# Crystals that contain oxygen: calculated band gap and mean nearest-neighbour distance

This table gives the band gap and mean nearest-neighbour distance of 9 crystals that contain oxygen. Every value was computed with optB88-vdW using CP2K 2026.2.

```
crystal    structure  band gap (eV)  mean nearest-neighbour distance (Å)
Ga2O3            R3m           1.63                                 1.97
Sr3MgO4        Pm-3m           2.04                                 2.51
ZrO2        fluorite           3.39                                 2.22
Nb2O5           P2/m           1.58                                 1.93
LaCO            C2/m           2.96                                 2.03
GaInO3           R3c           1.36                                 2.00
IrO2          rutile           0.00                                 1.97
NaLaZr2O6     P4/mmm           3.10                                 2.22
Sr2TaBiO6        R-3           2.57                                 2.13
```

Values of band gap range from 0.00 eV for IrO2 up to 3.39 eV for ZrO2. Crystals with a larger band gap mostly have a larger mean nearest-neighbour distance as well, though not without exceptions. Consider LaCO and Sr3MgO4. Although the band gap of LaCO is larger (2.96 eV against 2.04 eV), its mean nearest-neighbour distance is smaller: 2.03 Å against 2.51 Å.